Using the unnamed code with PBEsol, formation energy and volume per atom were computed for 17 crystals of space group P-62m, and these values make up the table below.

\begin{tabular}{lrr}
\hline
crystal & formation energy (eV/atom) & volume per atom (Å³) \\
\hline
TiO & -2.72 & 10.1 \\
Mg6Se5S & -1.28 & 19.8 \\
ScIrAs & -1.01 & 16.1 \\
ThGaIr & -0.90 & 20.0 \\
Sc3Al3Ga2Ir & -0.81 & 17.3 \\
Pd2Si & -0.76 & 13.9 \\
Al2Ir & -0.75 & 14.4 \\
Sc3Al3Ga2Ni & -0.71 & 16.7 \\
Ti2Ge & -0.69 & 15.9 \\
Na5AgTe3 & -0.63 & 32.3 \\
ThCoSn & -0.57 & 20.4 \\
LaMgGa & -0.48 & 24.7 \\
Ti6Ga2B & -0.47 & 14.9 \\
RuWSi & -0.27 & 13.8 \\
ZnGaAu & -0.16 & 16.4 \\
Pd5Mo & -0.08 & 14.5 \\
CoSb6Se2 & 0.12 & 23.6 \\
\hline
\end{tabular}

Reading down the column, CoSb6Se2 has the highest formation energy, 0.12 eV/atom, and TiO the lowest, -2.72 eV/atom. No clear connection between volume per atom and formation energy can be read from these values. If only the 3 crystals that contain titanium are taken, the mean formation energy is -1.29 eV/atom. Without them it is -0.59 eV/atom.